### Net spin moments per atom for crystals of two elements

The net spin moments per atom below were calculated for 12 crystals of two elements with PBE, using VASP 6.6.1. Structures were relaxed beforehand with PBEsol. The column of mean atomic mass follows directly from each formula.

| crystal | structure | mean atomic mass (u) | net moment per atom (μB) |
|---|---|---|---|
| NiF2 | P4_2/mnm | 32.23 | 0.000 |
| Ag4Ru | I4/m | 106.51 | 0.000 |
| CoAu4 | I4/m | 169.36 | 0.000 |
| Mn3Ga | I4/mmm | 58.63 | 0.413 |
| Fe3O4 | Fd-3m | 33.08 | 0.572 |
| MoO2 | rutile | 42.65 | 0.660 |
| TiF2 | fluorite | 28.62 | 0.667 |
| Cr2F5 | C2/c | 28.43 | 1.000 |
| CrN | rock salt | 33.00 | 1.046 |
| Mn15Co | Pm-3m | 55.19 | 1.056 |
| Co3Ir | P-6m2 | 92.25 | 1.237 |
| FeNi | Fmmm | 57.27 | 1.573 |

Sorting by mean atomic mass leaves the net spin moment per atom without a clear pattern.